Surface energy and minimum direct gap in films with (001) faces, calculated values

The table lists the surface energy and minimum direct gap of 8 films with (001) faces, calculated with PBEsol in VASP.

| crystal | crystal structure | film | surface energy (J/m²) | minimum direct gap (eV) |
|---|---|---|---|---|
| CsReO4(001) | I4_1/amd | 7.3 Å | 0.12 | 4.26 |
| CsBr(001) | rock salt | 3.6 Å | 0.10 | 4.21 |
| ZnS(001) | P4_2/mnm | 3.8 Å | 0.48 | 3.37 |
| BaSe(001) | rock salt | 13.1 Å | 0.33 | 1.75 |
| ZnP2(001) | P4_32_12 | 9.2 Å | 0.61 | 1.65 |
| RuSe2(001) | Pa-3 | 8.9 Å | 1.19 | 0.61 |
| LiMgN(001) | Pnma | 10.0 Å | 1.87 | 0.55 |
| TaSeN(001) | P2_1/c | 11.2 Å | 1.35 | 0.34 |

LiMgN(001) has the highest surface energy in the table (1.87 J/m²). The lowest belongs to CsBr(001) (0.10 J/m²). The surface energy mostly falls as the minimum direct gap rises across the table. CsReO4(001) runs against this: its minimum direct gap is larger than that of CsBr(001) (4.26 eV against 4.21 eV), yet its surface energy is higher (0.12 J/m² against 0.10 J/m²).